Point defects in crystals that contain zirconium: calculated density of states near the Fermi level, change in volume per atom and distance to the site's neighbours

In what follows, 12 point defects in crystals that contain zirconium are compared by their density of states near the Fermi level, change in volume per atom and distance to the site's neighbours, all calculated with PBE in VASP 6.6.1.

```
crystal    crystal structure                                           defect  DOS within 0.4 eV of the Fermi level (states/eV per atom)  change in volume (%)  mean distance to neighbours (Å)
ZrNbN2                 P-3m1                       Se-doped, cell of 32 atoms                                                      0.330                  4.38                            2.454
Zr5C2N3                 R-3m                                            25% P                                                      0.298                  3.87                            2.625
ZrHf6N7                 C2/m                                         7.14% Cl                                                      0.309                  3.72                            2.550
ZrN                rock salt                                          6.25% P                                                      0.332                  3.31                            2.456
Zr4C3N                  R-3m                        S-doped, cell of 32 atoms                                                      0.194                  2.81                            2.512
ZrWN2                    P-6                                         11.1% Bi                                                      0.166                  1.20                            2.330
ZrHfNbN3                Imm2                        O-doped, cell of 30 atoms                                                      0.334                  0.41                            2.386
ZrS                     Pmmn  6.25% Hf, +1% biaxial strain in the (100) plane                                                      0.615                 −0.31                            2.662
Zr4Co7Ge6              Im-3m                                           25% Hf                                                      0.533                 −0.41                            2.803
ZrTiSi4                 F222                                           25% Hf                                                      0.353                 −0.42                            2.761
Zr6CuBi2               P-62m                                         16.7% Hf                                                      0.796                 −0.48                            3.218
Zr3Ti2Si3           P6_3/mcm                        W-doped, cell of 32 atoms                                                      0.647                 −1.63                            3.073
```

With 4.38 %, Se-doped ZrNbN2 has the largest change in volume per atom in the table, and W-doped Zr3Ti2Si3 has the smallest, at −1.63 %. Crystals with a larger change in volume per atom mostly have a lower density of states near the Fermi level. One exception is Se-doped ZrNbN2: its change in volume per atom is larger than that of ZrWN2 with 11.1% Bi (4.38 % against 1.20 %), yet its density of states near the Fermi level, 0.330 states/eV per atom, is higher than that of ZrWN2 with 11.1% Bi, 0.166 states/eV per atom. For the 7 crystals that contain nitrogen, the change in volume per atom averages 2.81 %, whereas the other crystals average −0.65 %.